The elastic constant C12, shear modulus and elastic constant C11 of crystals that contain selenium

Using Stillinger-Weber as implemented in LAMMPS 22 Jul 2025, the elastic constant C12, shear modulus and elastic constant C11 were computed for 10 crystals that contain selenium. The table summarizes these values.

```
crystal	C12 (GPa)	shear modulus (GPa)	C11 (GPa)
Cd6Hg2Te6SeS (R3m)	31.6	21	75.4
Cd6Te2SeS3 (P3m1)	32.2	29	87.7
Cd2SeS (R3m)	33.7	36	107.9
CdSe (wurtzite)	33.8	31	97.1
Cd8TeSe3S4 (P3m1)	34.5	33	100.9
Hg6Te2Se3S (P3m1)	38.7	17	70.5
Zn3Cd2Te2Se3 (R3m)	44.1	26	101.0
Hg2SeS (R3m)	45.7	21	90.9
Zn3CdSe2S2 (R3m)	48.5	33	119.8
Zn2SeS (R3m)	59.7	34	123.9
```

Crystals with a higher elastic constant C11 tend to have a higher shear modulus as well, although the relation is not strict. Not every pair follows this rule. With 101.0 GPa against 97.1 GPa, Zn3Cd2Te2Se3 has a higher elastic constant C11 than CdSe, but its shear modulus is lower: 26 GPa compared with 31 GPa.